Films with (110) faces that contain silicon and their mean nearest-neighbour distance, density of states near the Fermi level and work function

For 8 films with (110) faces that contain silicon, we compute the mean nearest-neighbour distance, density of states near the Fermi level and work function with PBE, using VASP, and collect the results in the table below.

<table>
<tr><th>crystal</th><th>crystal structure</th><th>film</th><th>mean nearest-neighbour distance (Å)</th><th>DOS within 0.2 eV of the Fermi level (states/eV per atom)</th><th>work function (eV)</th></tr>
<tr><td>YAlSi(110)</td><td>Cmcm</td><td>3.7 Å</td><td>2.672</td><td>0.81</td><td>3.2</td></tr>
<tr><td>TaSi2(110)</td><td>I4/mmm</td><td>9.3 Å</td><td>2.663</td><td>0.59</td><td>4.1</td></tr>
<tr><td>HfTiSi4(110)</td><td>F222</td><td>4.3 Å</td><td>2.472</td><td>0.48</td><td>3.6</td></tr>
<tr><td>PdPtSi2(110)</td><td>Pmc2_1</td><td>9.2 Å</td><td>2.424</td><td>0.35</td><td>4.8</td></tr>
<tr><td>PdPtSi(110)</td><td>half-Heusler</td><td>4.1 Å</td><td>2.423</td><td>0.43</td><td>5.1</td></tr>
<tr><td>Ti2SiB(110)</td><td>–</td><td>7 Å, B at the surface</td><td>2.276</td><td>0.78</td><td>4.2</td></tr>
<tr><td>NiSi(110)</td><td>Pnma</td><td>8.4 Å</td><td>2.235</td><td>0.34</td><td>4.6</td></tr>
<tr><td>Si4SeO7(110)</td><td>–</td><td>12 Å, Se at the surface</td><td>1.826</td><td>0.09</td><td>3.4</td></tr>
</table>

Crystals with a larger mean nearest-neighbour distance tend to have a higher density of states near the Fermi level as well. The trend breaks for HfTiSi4(110) and Ti2SiB(110). Although the mean nearest-neighbour distance of HfTiSi4(110) is larger (2.472 Å, compared with 2.276 Å for Ti2SiB(110)), the density of states near the Fermi level of HfTiSi4(110) is lower (0.48 states/eV per atom, compared with 0.78 states/eV per atom). YAlSi(110) has the highest density of states near the Fermi level in the table (0.81 states/eV per atom), and Si4SeO7(110) has the lowest density of states near the Fermi level (0.09 states/eV per atom).